### Maximum atomic spin moment and gap between filled and empty levels of oxygen-doped crystals

For 9 oxygen-doped crystals, we calculated the maximum atomic spin moment and gap between filled and empty levels. The calculations used HSE06@PBE and were carried out in GPAW. A separate method, PBE, was used to relax the structures first.

\begin{tabular}{lrrrr}
\hline
crystal & crystal structure & defect & max. spin moment of an atom (μB) & gap between filled and empty levels (eV) \\
\hline
KAuF4 & I4/mcm & O-doped, cell of 24 atoms & 0.5 & 2.888 \\
BaMgCl2F2 & Cm & O-doped, cell of 24 atoms & 0.4 & 3.574 \\
NaBiF4 & R-3m & O-doped, cell of 24 atoms & 0.3 & 2.538 \\
Ca3PbF8 & Pm-3m & O-doped, cell of 24 atoms & 0.3 & 1.856 \\
InBF4 & Pnma & O-doped, cell of 24 atoms & 0.3 & 1.557 \\
Si5GeN8 & Pm & O-doped, cell of 28 atoms & 0.2 & 1.306 \\
Si2GeN4 & I-42d & O-doped, cell of 28 atoms & 0.2 & 1.078 \\
MgSiN2 & R3m & O-doped, cell of 28 atoms & 0.2 & 1.052 \\
B4PN3 & Cm & O-doped, cell of 32 atoms & 0.1 & 1.146 \\
\hline
\end{tabular}

Of all the crystals here, O-doped BaMgCl2F2 has the largest gap between filled and empty levels, at 3.574 eV. O-doped MgSiN2 has the smallest, at 1.052 eV. In most cases, the crystals with the larger maximum atomic spin moment also show the larger gap between filled and empty levels. O-doped MgSiN2 and O-doped B4PN3 break the pattern. The maximum atomic spin moment of O-doped MgSiN2, 0.2 μB, is larger than the 0.1 μB of O-doped B4PN3. Even so, its gap between filled and empty levels is smaller: 1.052 eV against 1.146 eV. Crystals that contain fluorine number 5 here. They have a mean gap between filled and empty levels of 2.483 eV, while the others have one of 1.145 eV.